Calculated values of surface energy and mean nearest-neighbour distance are tabulated for 13 films with (100) faces. The method is PET-OMat-S and the program UPET.

```
crystal,crystal structure,film,surface energy (J/m²),mean nearest-neighbour distance (Å)
Ta2FeO6(100),P4_2/mnm,4.8 Å,0.90,1.9011
Ti4CS(100),I-4m2,4.5 Å,1.06,2.1469
ZrHfC(100),Pmn2_1,8.3 Å,2.29,2.2031
CoNiSi4(100),Pmmn,7.5 Å,1.47,2.3082
RuGeS(100),Pmn2_1,4.5 Å,1.29,2.3415
Ni2SiGe(100),P2_1,4.7 Å,0.66,2.3507
NiPtSiGe(100),Pmn2_1,10.7 Å,1.33,2.3658
CrFe4(100),C2/m,11.4 Å,2.76,2.3846
In5As4P(100),I-4,19.1 Å,0.66,2.6372
Ta2Ga3(100),P4/m,9.5 Å,1.43,2.6914
TaW(100),Cmmm,9.6 Å,3.29,2.7188
MnCdTe2(100),Pmn2_1,9.2 Å,0.21,2.7301
ZrAl3(100),I4/mmm,10.0 Å,1.60,2.8277
```

The extremes of mean nearest-neighbour distance are ZrAl3(100) with 2.8277 Å and Ta2FeO6(100) with 1.9011 Å. In this table the surface energy and the mean nearest-neighbour distance show no clear relation.